# Change in volume per atom and distance to the site's neighbours across point defects in crystals that contain boron

For 16 point defects in crystals that contain boron, the change in volume per atom and distance to the site's neighbours were calculated with PBE. The calculations were run in VASP, and the results are collected in the table below.

| crystal | crystal structure | defect | change in volume (%) | mean distance to neighbours (Å) |
|---|---|---|---|---|
| YB2C2 | P4/mbm | O-doped, cell of 30 atoms | 3.076 | 1.9204 |
| B5PN4 | R3m | 25% C | 2.245 | 1.6419 |
| AlBSb2 | P-4m2 | 25% Zn | 5.327 | 2.5857 |
| GaBSb2 | R3m | 7.14% Ge | -2.378 | 2.3268 |
| FeB4 | Pnnm | Mo-doped, cell of 40 atoms | 2.508 | 2.2264 |
| WB | I4_1/amd | 25% P | 12.843 | 2.4871 |
| Ga3BP4 | R3m | 6.25% Si | 0.005 | 2.2688 |
| B13C2 | R-3m | Cl-doped, cell of 30 atoms | 3.280 | 1.7531 |
| NiB | Cmcm | 8.33% Cu | 0.945 | 2.2159 |
| Al2GaBAs4 | Pm | Si-doped, cell of 32 atoms | 2.667 | 2.4789 |
| Ag3BO3 | R-3c | Zn-doped, cell of 28 atoms | -1.847 | 1.9147 |
| LaNiBN | P4/nmm | Zn-doped, cell of 32 atoms | 1.226 | 2.2428 |
| VB2 | P6/mmm | C-doped, cell of 24 atoms | -0.462 | 1.6760 |
| CaPtB2O6 | R-3 | 25% Si | 3.617 | 1.6260 |
| W2B | I4/mcm | 25% Re, −2% biaxial strain in the (001) plane | -1.212 | 2.7452 |
| B2AsN | P-4m2 | 25% S | -2.349 | 1.9740 |

The change in volume per atom ranges from -2.378 % for GaBSb2 with 7.14% Ge to 12.843 % for WB with 25% P. No clear trend connects the distance to the site's neighbours with the change in volume per atom here. The distance to the site's neighbours hardly separates WB with 25% P (2.4871 Å) from Si-doped Al2GaBAs4 (2.4789 Å). The change in volume per atom does, with 12.843 % against 2.667 %.